Results for crystals that contain cobalt: density of states near the Fermi level, maximum atomic spin moment and Fermi velocity

The following table holds calculated density of states near the Fermi level, maximum atomic spin moment and Fermi velocity for 8 crystals that contain cobalt. The calculations used WC and were run in Quantum ESPRESSO 7.5. Relaxation of the crystal structures had been done with PBE before the present calculations. Mean atomic masses are given by the formula of each crystal and are not calculated results.

```
crystal                mean atomic mass (u)  DOS within 0.2 eV of the Fermi level (states/eV per atom)  max. spin moment of an atom (μB)  mean Fermi velocity (×10⁵ m/s)
CoNiSi (half-Heusler)                  48.6                                                       1.61                               1.3                            1.92
CoRh (CsCl type)                       80.9                                                       1.50                               2.2                            2.97
MnCo3 (P-6m2)                          57.9                                                       1.34                               1.7                            2.66
MnFe2Co (P3m1)                         56.4                                                       1.29                               1.3                            2.66
Co3Pd (R-3m)                           70.8                                                       1.16                               1.8                            2.87
CoPd (WC type)                         82.7                                                       1.06                               2.0                            3.28
FeCo3 (P-6m2)                          58.2                                                       0.98                               2.6                            2.72
AlCo3 (P-6m2)                          50.9                                                       0.78                               1.7                            2.97
```

Crystals with a larger maximum atomic spin moment tend to have a higher mean atomic mass as well, though not without exception. FeCo3 and CoPd go against this tendency: FeCo3 has the larger maximum atomic spin moment of the two (2.6 μB against 2.0 μB), yet its mean atomic mass, 58.2 u, is lower than that of CoPd, 82.7 u.